The table below lists the band gap, volume per atom and effective hole mass of 12 crystals of space group P1, calculated with LDA in VASP.

| crystal | band gap (eV) | volume per atom (Å³) | hole mass (mₑ) |
|---|---|---|---|
| ScAlGa2In2N6 | 2.0 | 12.60 | 2.075 |
| ZrSi2GeN4O2 | 3.3 | 13.40 | 1.488 |
| AlInCu2SeS3 | 0.7 | 19.63 | 0.380 |
| Zr2HfTiO8 | 2.8 | 10.84 | 2.844 |
| Zr3HfTe2S2O4 | 1.4 | 16.29 | 0.622 |
| Mg3Zn5Te2Se6 | 1.2 | 24.46 | 0.313 |
| HfSi2GeN4O2 | 3.5 | 13.68 | 2.148 |
| Mg4Si3GeN8 | 3.9 | 10.70 | 1.536 |
| Y2Sc6AlInN10 | 0.4 | 11.46 | 0.512 |
| Y2AlGa2InN6 | 2.3 | 13.30 | 1.528 |
| SrCa3Zn2W2O12 | 3.0 | 11.48 | 0.805 |
| Ba4Se3S5 | 0.9 | 28.70 | 1.261 |

The effective hole mass is largest for Zr2HfTiO8, where it reaches 2.844 mₑ, and smallest for Mg3Zn5Te2Se6, where it comes to 0.313 mₑ. On the whole, crystals with a larger effective hole mass also tend to have a larger band gap, although the trend is not without exceptions. The tendency does not hold for ScAlGa2In2N6 and ZrSi2GeN4O2. With a larger effective hole mass (2.075 mₑ against 1.488 mₑ), ScAlGa2In2N6 still has a smaller band gap (2.0 eV against 3.3 eV). Among the crystals, 3 contain selenium. Their effective hole mass averages 0.651 mₑ, and that of the others averages 1.506 mₑ.